**Computed product of resistivity and mean free path and c-axis Drude plasma energy of crystals of two elements**

The table lists the product of resistivity and mean free path and c-axis Drude plasma energy of 10 crystals of two elements, calculated with r2SCAN in VASP. We take the crystal structures from an earlier relaxation with PBEsol. The mean atomic mass does not come from the calculations. It follows from the formula.

| crystal | structure | resistivity × mean free path (×10⁻¹⁶ Ω m²) | c-axis Drude plasma energy (eV) | mean atomic mass (u) |
|---|---|---|---|---|
| CaLi | CsCl type | 11.0 | 5.75 | 24 |
| Ca2N | R-3m | 31.7 | 0.93 | 31 |
| TiAl2 | I4/mmm | 13.1 | 4.39 | 34 |
| TiS | P4/nmm | 8.6 | 1.94 | 40 |
| ZrS | P4/nmm | 8.8 | 3.33 | 62 |
| AlIn | P4/mmm | 5.8 | 13.09 | 71 |
| TaAl2 | I4/mmm | 8.5 | 6.77 | 78 |
| RhRu | P4/mmm | 3.8 | 9.80 | 102 |
| AuPd | P4/mmm | 9.4 | 6.32 | 152 |
| PtIr | P4/mmm | 4.0 | 9.25 | 194 |

Ca2N shows the lowest c-axis Drude plasma energy, 0.93 eV, and AlIn the highest, 13.09 eV. In most pairs of crystals, the one with the larger product of resistivity and mean free path has the lower c-axis Drude plasma energy. CaLi breaks the pattern relative to TiS. Its product of resistivity and mean free path is larger (11.0 ×10⁻¹⁶ Ω m² against 8.6 ×10⁻¹⁶ Ω m²), and still its c-axis Drude plasma energy is higher (5.75 eV against 1.94 eV).